**Table of band gaps: crystals that contain fluorine**

Listed here are the band gaps of 9 crystals that contain fluorine, as obtained from G0W0@PBE calculations run in VASP 6.6.1. All structures come from a preceding relaxation carried out with PBE. The mean atomic mass in the table is not a result of the calculations. It follows directly from the formula.

| crystal | structure | band gap (eV) | mean atomic mass (u) |
|---|---|---|---|
| HgHF | half-Heusler | 1.201 | 73.53 |
| PbF2 | fluorite | 6.180 | 81.73 |
| BaSnF6 | R-3 | 9.685 | 46.25 |
| InF3 | ReO3 type | 7.182 | 42.95 |
| CdHF | half-Heusler | 3.349 | 44.14 |
| RbF | CsCl type | 9.162 | 52.23 |
| NaAsF6 | R-3 | 9.444 | 26.49 |
| RbF | P6_3/mmc | 8.122 | 52.23 |
| ZnHF | half-Heusler | 3.220 | 28.46 |

The band gap ranges from 1.201 eV for HgHF to 9.685 eV for BaSnF6. We see no clear connection between the mean atomic mass and the band gap of these crystals.

Going down a group in the series ZnHF 3.220 eV, CdHF 3.349 eV, HgHF 1.201 eV, the band gap does not change in one direction throughout. Averaged over the 3 crystals that contain hydrogen, the band gap is 2.590 eV. The remaining crystals give a mean of 8.296 eV.